Elastic constant C33 and maximum zone-centre phonon frequency without LO shift of crystals that contain hydrogen

For 17 crystals that contain hydrogen, elastic constant C33 and maximum zone-centre phonon frequency without LO shift were calculated with PBE in VASP 6.6.1, and the table gives the results. The mean atomic mass column follows directly from each formula.

| crystal | C33 (GPa) | max. phonon at Γ, no LO shift (cm⁻¹) | mean atomic mass (u) |
|---|---|---|---|
| Cs3HBr2 (P-6m2) | 25.2 | 488.8 | 93 |
| CeCuSnH (P-3m1) | 92.2 | 1190.6 | 81 |
| CsNaHI (P4mm) | 24.4 | 760.2 | 71 |
| Sr2AsH (P4/mmm) | 82.7 | 768.9 | 63 |
| RbNaHI (P4mm) | 24.6 | 748.8 | 59 |
| LuH2Cl (P6/mmm) | 241.3 | 1381.0 | 53 |
| Sr2PH (P4/mmm) | 90.4 | 832.4 | 52 |
| KNaHI (P4mm) | 23.9 | 756.5 | 47 |
| HfTiH4 (R-3m) | 207.1 | 1354.2 | 38 |
| InH2F (P4/mmm) | 216.4 | 1578.2 | 34 |
| RbKH2 (R-3m) | 25.3 | 736.1 | 32 |
| YH2Cl (P6/mmm) | 214.9 | 1291.7 | 32 |
| ZrH2 (I4/mmm) | 150.9 | 1289.6 | 31 |
| Ca2HN (P-3m1) | 103.6 | 741.3 | 24 |
| GaH2F (P4/mmm) | 268.8 | 1687.1 | 23 |
| Na2HCl (R-3m) | 42.3 | 650.0 | 21 |
| ScH2Cl (P6/mmm) | 257.9 | 1308.5 | 21 |

Broadly, maximum zone-centre phonon frequency without LO shift rises with elastic constant C33. Na2HCl and CsNaHI go against this tendency. The elastic constant C33 of Na2HCl is 42.3 GPa and that of CsNaHI is 24.4 GPa, but the maximum zone-centre phonon frequency without LO shift of Na2HCl, 650.0 cm⁻¹, is lower than that of CsNaHI, 760.2 cm⁻¹. Maximum zone-centre phonon frequency without LO shift values of 488.8 cm⁻¹ for Cs3HBr2 and 756.5 cm⁻¹ for KNaHI give another exception: the maximum zone-centre phonon frequency without LO shift of Cs3HBr2 is lower, although its elastic constant C33 is higher (25.2 GPa against 23.9 GPa). Mean elastic constant C33: 28.8 GPa for the 4 crystals that contain sodium, 152.1 GPa for the others.